Crystals that contain yttrium: calculated Poisson's ratio, mean nearest-neighbour distance, linear thermal expansion coefficient at 300 K and bulk modulus

For 10 crystals that contain yttrium, the Poisson's ratio, mean nearest-neighbour distance, linear thermal expansion coefficient at 300 K and bulk modulus were calculated with VASP at the PBEsol level. The results are given in the table.

```
crystal     structure  Poisson's ratio  mean nearest-neighbour distance (Å)  linear thermal expansion at 300 K (×10⁻⁶/K)  bulk modulus (GPa)
YIn         CsCl type            0.336                                3.208                                           15               63.83
Y3MgTl2         P-3m1            0.290                                3.152                                           14               60.05
YAu2Sn        Heusler            0.417                                2.999                                           15              104.48
Y3AgIr2         P-3m1            0.333                                2.954                                           10              119.57
YSc3Sb4         Pm-3m            0.270                                2.949                                           11               68.93
Y4Se3S          Pm-3m            0.320                                2.818                                           13               91.26
NaLi2Y3S6        C2/m            0.238                                2.703                                           22               50.44
YSc3Ni4Bi4      P-43m            0.251                                2.681                                           11               97.35
NaYO2            R-3m            0.238                                2.336                                           15               88.33
YN           P6_3/mmc            0.333                                2.302                                            6              138.40
```

The bulk modulus ranges from 50.44 GPa for NaLi2Y3S6 to 138.40 GPa for YN. A tendency is observed for the bulk modulus to be lower where the linear thermal expansion coefficient at 300 K is larger. YAu2Sn goes against this: its linear thermal expansion coefficient at 300 K is larger than that of YSc3Sb4 (15 ×10⁻⁶/K against 11 ×10⁻⁶/K), yet its bulk modulus is higher (104.48 GPa against 68.93 GPa).